The net spin moment per atom and work function given here for 6 films that contain cobalt come from vdW-DF calculations in SIESTA 5.4.2. Geometries come from a prior relaxation with PBE.

| crystal | crystal structure | film | net moment per atom (μB) | work function (eV) |
|---|---|---|---|---|
| MnCo3(110) | Pmmm | 6.1 Å | 2.06 | 4.52 |
| FeCoNi(001) | P2/m | 6.1 Å | 1.73 | 4.68 |
| Al3In2Co5Cu5(100) | – | 7 Å, In at the surface | 0.17 | 4.07 |
| Al3Co5Cu5Sn2(100) | – | 7 Å, Sn at the surface | 0.14 | 4.18 |
| Ti2Al3Co5Cu5(100) | – | 7 Å, Ti at the surface | 0.13 | 3.62 |
| TiCo(110) | CsCl type | 10.5 Å | 0.12 | 3.66 |

Of these crystals, MnCo3(110) has the largest net spin moment per atom, at 2.06 μB, and TiCo(110) the smallest net spin moment per atom, at 0.12 μB. A larger work function tends to go with a larger net spin moment per atom. FeCoNi(001) is an exception: its work function is larger than that of MnCo3(110) (4.68 eV against 4.52 eV), yet its net spin moment per atom is smaller (1.73 μB against 2.06 μB).